Change in volume per atom and density of states near the Fermi level of point defects in crystals that contain titanium

The values in the table are computed ones: the change in volume per atom and density of states near the Fermi level of 7 point defects in crystals that contain titanium, from MS2 runs in VASP.

```
crystal   crystal structure    defect  change in volume (%)  DOS within 0.4 eV of the Fermi level (states/eV per atom)
TiCo2           cubic Laves    25% Sc                   2.5                                                       1.26
Ti5Ga3             P6_3/mcm  16.7% Zn                  -0.1                                                       1.00
TiRu5W4              P4/mmm    25% Ta                   1.4                                                       0.86
Ti2Al3Ru              I-4m2  8.33% Ge                  -0.2                                                       0.50
TiRu              CsCl type    25% Mn                  -2.3                                                       0.40
Zr2TiN3               P-3m1   8.33% F                   1.4                                                       0.39
Ti2AlC             P6_3/mmc    25% Sn                   1.7                                                       0.39
```

Knowing the change in volume per atom of a crystal in this table tells you little about its density of states near the Fermi level. Of the crystals in the table, 3 contain ruthenium. Their mean change in volume per atom is -0.4 %, while the others have a mean of 1.4 %.